# Crystals of space group P-6m2: Fermi velocity and density of states near the Fermi level

The table below holds 10 crystals of space group P-6m2. Its columns give the Fermi velocity and density of states near the Fermi level. The values come from calculations with PW91 in SIESTA 5.4.2. Mean atomic mass needs no calculation of the crystal. The formula fixes it.

```
crystal,mean Fermi velocity (×10⁵ m/s),DOS within 0.2 eV of the Fermi level (states/eV per atom),mean atomic mass (u)
Ti2V,2.07,1.45,49
Fe2PI,2.31,1.12,67
Sc2V,2.69,1.07,47
Hf2V,2.65,1.05,136
Mn2PI,2.94,0.59,67
Cu2AuSn,9.53,0.41,111
ZrNbN2,4.16,0.39,53
CuPd2Sn,6.50,0.39,99
TaInS2,5.06,0.37,90
ZnCdAsCl,3.95,0.24,72
```

- The density of states near the Fermi level and the Fermi velocity tend to move in opposite directions. A higher density of states near the Fermi level mostly comes with a lower Fermi velocity.
- Cu2AuSn and ZnCdAsCl do not fit the tendency. Cu2AuSn has a higher density of states near the Fermi level (0.41 states/eV per atom, against 0.24 states/eV per atom for ZnCdAsCl). Its Fermi velocity is higher all the same (9.53 ×10⁵ m/s, against 3.95 ×10⁵ m/s).
- Of all crystals in the table, Ti2V has the highest density of states near the Fermi level, at 1.45 states/eV per atom. The lowest density of states near the Fermi level belongs to ZnCdAsCl, at 0.24 states/eV per atom.